## Change in volume per atom, distance to the site's neighbours and density of states near the Fermi level for a set of point defects in crystals that contain vanadium: calculated values

The following table contains 7 point defects in crystals that contain vanadium. For each, the change in volume per atom, distance to the site's neighbours and density of states near the Fermi level were computed with PBEsol in the unnamed code.

\begin{tabular}{lrrrrr}
\hline
crystal & crystal structure & defect & change in volume (\%) & mean distance to neighbours (Å) & DOS within 0.4 eV of the Fermi level (states/eV per atom) \\
\hline
Nb4VSe8 & P6\_3/mmc & I-doped, cell of 26 atoms & 1.309 & 2.75 & 0.3 \\
V3Pt & Pm-3n & Ta-doped, cell of 32 atoms & 1.191 & 2.81 & 1.2 \\
NbVIr2O8 & Pmmm & F-doped, cell of 24 atoms & 0.827 & 2.13 & 0.4 \\
VMo4Si2Ge & I4/mcm & Zn-doped, cell of 32 atoms & -0.238 & 2.60 & 0.6 \\
NbVC2 & P-6m2 & N-doped, cell of 36 atoms & -0.426 & 2.17 & 0.8 \\
V3Al2WC2 & P3m1 & Mn-doped, cell of 32 atoms & -0.635 & 1.96 & 0.6 \\
VO2 & P4\_2/mnm & 25\% Co & -3.128 & 1.89 & 0.5 \\
\hline
\end{tabular}

The largest change in volume per atom in the table belongs to I-doped Nb4VSe8 (1.309 %), the smallest to VO2 with 25% Co (-3.128 %). There is a general tendency for the change in volume per atom to be larger in crystals with a larger distance to the site's neighbours. Not every pair follows the trend, however. Ta-doped V3Pt has a larger distance to the site's neighbours than I-doped Nb4VSe8, with 2.81 Å compared with 2.75 Å, but its change in volume per atom of 1.191 % is smaller than the 1.309 % of I-doped Nb4VSe8.